## Computed density and mean nearest-neighbour distance of selected crystals of four elements

For 9 crystals of four elements, the density and mean nearest-neighbour distance were calculated in UPET with PET-OMat-S. The results are tabulated here. Mean atomic mass is taken from the formula, not from the calculations.

```
crystal,structure,density (g/cm³),mean atomic mass (u),mean nearest-neighbour distance (Å)
VCrSiC,R3m,5.33,35.76,2.132
TiTaMoC3,P3m1,9.40,60.13,2.190
Sr3Zr2NbO9,P-3m1,5.29,45.48,2.230
FeCu3Se2S2,Cmm2,4.73,58.57,2.278
CoCu2SnS4,C2,4.55,54.12,2.302
Pd3PtRu2Si3,Amm2,10.25,88.97,2.421
AlGaSbP,Pm,4.09,62.36,2.464
Hg2Sn2TeSe3,Pmmm,7.59,125.39,2.945
K3ZnHg2Sb3,R32,4.94,105.46,3.069
```

For K3ZnHg2Sb3 the mean nearest-neighbour distance is 3.069 Å, the largest mean nearest-neighbour distance listed. For VCrSiC it is 2.132 Å, the smallest mean nearest-neighbour distance listed. A larger mean nearest-neighbour distance mostly goes with a higher mean atomic mass in this table. Compare CoCu2SnS4 and TiTaMoC3: mean nearest-neighbour distance 2.302 Å against 2.190 Å, mean atomic mass 54.12 u against 60.13 u. Despite the larger mean nearest-neighbour distance, CoCu2SnS4 has the lower mean atomic mass.